Crystals of two elements and their longitudinal speed of sound, Poisson's ratio and bulk modulus

We calculated the longitudinal speed of sound, Poisson's ratio and bulk modulus of 18 crystals of two elements with rev-vdW-DF2 in CP2K. The results are collected in the table below.

```
crystal    structure  longitudinal speed of sound (km/s)  Poisson's ratio  bulk modulus (GPa)
BaTe       rock salt                               3.271           0.2567                30.4
CdTe     zinc blende                               3.103           0.3534                37.0
BaAl2    cubic Laves                               4.519           0.2125                42.7
ZnTe     zinc blende                               3.659           0.2997                45.0
SiSn     zinc blende                               4.873           0.2232                54.0
CuCl     zinc blende                               3.898           0.4435                55.1
LuZn       CsCl type                               3.534           0.2686                69.4
PtPb       NiAs type                               3.081           0.3461                92.4
BSb      zinc blende                               5.917           0.1606                96.1
InN      zinc blende                               5.339           0.3243               123.1
SiO2          P6_222                               8.999           0.3334               130.1
CeO2        fluorite                               6.078           0.3309               171.7
ZrPd3     Cu3Au type                               5.304           0.3008               185.0
SnC3           P-4m2                               7.319           0.2762               192.5
GaRu       CsCl type                               5.654           0.3080               205.8
GaN        rock salt                               7.494           0.2183               207.4
NbB2          P6/mmm                               9.012           0.2176               287.0
TaB2          P6/mmm                               6.798           0.2336               305.0
```

The bulk modulus is highest for TaB2, at 305.0 GPa, and lowest for BaTe, at 30.4 GPa. The bulk modulus and the longitudinal speed of sound tend to rise together: a higher bulk modulus usually goes with a higher longitudinal speed of sound.

Compare PtPb and BaAl2. PtPb has the higher bulk modulus, 92.4 GPa against 42.7 GPa. Its longitudinal speed of sound, however, is lower: 3.081 km/s against 4.519 km/s. GaRu and SiO2 break the tendency too. The bulk modulus of GaRu is higher, at 205.8 GPa compared with 130.1 GPa for SiO2, but its longitudinal speed of sound is lower, at 5.654 km/s compared with 8.999 km/s.